# Calculated substitution energy and maximum gap near the Fermi level for point defects in crystals that contain manganese

Below are substitution energy and maximum gap near the Fermi level of 8 point defects in crystals that contain manganese. All values were calculated in GPAW 26.7.0 with PBE.

| crystal | crystal structure | defect | substitution energy (eV) | max. gap near the Fermi level (eV) |
|---|---|---|---|---|
| Nb2MnCoSb2 | R3m | Pt-doped, cell of 24 atoms | 0.3 | 0.28 |
| MnZn2Te3 | Imm2 | I-doped, cell of 36 atoms | 0.8 | 1.20 |
| MnO2 | P4_2nm | Fe-doped, cell of 36 atoms | 1.5 | 0.22 |
| MnS | R-3m | Fe-doped, cell of 28 atoms | 0.9 | 0.23 |
| MnSe | R-3m | Fe-doped, cell of 28 atoms | 0.9 | 0.28 |
| MnO | R-3m | Cl-doped, cell of 28 atoms | 3.3 | 0.78 |
| TiMnO3 | R-3 | Sb-doped, cell of 40 atoms | 6.3 | 0.43 |
| MnSiO4 | Cmmm | Fe-doped, cell of 36 atoms | 1.6 | 0.25 |

Sb-doped TiMnO3 has the highest substitution energy (6.3 eV), Pt-doped Nb2MnCoSb2 the lowest substitution energy (0.3 eV). No clear link between maximum gap near the Fermi level and substitution energy appears in these data. The 4 crystals that contain oxygen have a mean substitution energy of 3.2 eV, the others one of 0.7 eV.

The energies given are for neutral defects, taking the pure elements as the source and sink of atoms.